Results for crystals that contain gallium: volume per atom, density and formation energy

The calculations used SevenNet-l3i5 as implemented in SevenNet 0.13.0. They were carried out for 10 crystals that contain gallium. The table gives the resulting volume per atom, density and formation energy. The column of mean atomic mass was not calculated. It is derived from each formula.

| crystal | structure | volume per atom (Å³) | mean atomic mass (u) | density (g/cm³) | formation energy (eV/atom) |
|---|---|---|---|---|---|
| YScGaInN4 | R3m | 12.36 | 47 | 6.29 | -0.804 |
| TaGaSn2O6 | P4/mmm | 12.82 | 58 | 7.56 | -1.826 |
| Ga2TeSeS | Cc | 28.73 | 76 | 4.37 | -0.545 |
| Ga3Ni2 | P-3m1 | 14.10 | 65 | 7.69 | -0.418 |
| ScAlGaInSe6 | R3 | 23.69 | 73 | 5.12 | -0.791 |
| GaInAsN | I2_12_12_1 | 19.04 | 68 | 5.96 | -0.050 |
| GdAlGa2O6 | Cm | 12.32 | 42 | 5.66 | -2.454 |
| ZnGa2Ir2 | I4/mmm | 16.46 | 118 | 11.89 | -0.090 |
| AlGaCo2 | P4/mmm | 11.80 | 54 | 7.55 | -0.472 |
| Sc4Al3GaIn2N10 | Cm | 10.76 | 35 | 5.40 | -1.017 |

In most pairs of crystals, the one with the higher mean atomic mass also has the larger volume per atom. Compare ZnGa2Ir2 with ScAlGaInSe6. ZnGa2Ir2 has the higher mean atomic mass of the two, 118 u against 73 u. Its volume per atom is still smaller, 16.46 Å³ against 23.69 Å³. This pair is an exception. The volume per atom ranges from 10.76 Å³ for Sc4Al3GaIn2N10 to 28.73 Å³ for Ga2TeSeS.